Values of minimum direct gap, mean nearest-neighbour distance and density for 12 crystals that contain oxygen are given below. They were computed with the unnamed code using BLYP.

```
crystal	minimum direct gap (eV)	mean nearest-neighbour distance (Å)	density (g/cm³)
Hf3SnO8 (P-43m)	3.698	2.0926	9.27
ZrHf3O8 (P-42m)	4.473	2.0746	8.81
Sr2HfTiO6 (P4/mmm)	2.486	2.1798	6.08
Ba2ZrTiO6 (Fm-3m)	2.298	2.2194	5.87
LaAgO2 (P6_3/mmc)	2.891	2.1819	5.64
Zn3CdO4 (Pm)	0.417	2.0376	5.59
Sr2ZrTiO6 (I4/m)	2.603	2.1412	5.04
ZrO2 (I4_1/amd)	4.072	2.0993	4.57
Ca2ZrTiO6 (I4/m)	2.839	2.0938	4.11
MgSiO3 (R-3)	5.907	1.8369	3.62
BPO4 (I-4)	7.262	1.4899	2.58
AlPO4 (I-4)	5.561	1.5776	2.03
```

Mean nearest-neighbour distance and minimum direct gap tend to move in opposite directions across the table. LaAgO2 and Zn3CdO4 do not follow this tendency. The mean nearest-neighbour distance of LaAgO2 is larger (2.1819 Å vs. 2.0376 Å), yet its minimum direct gap is larger than that of Zn3CdO4 (2.891 eV vs. 0.417 eV). Among the crystals listed, mean nearest-neighbour distance is largest for Ba2ZrTiO6 and smallest for BPO4, with 2.2194 Å and 1.4899 Å respectively.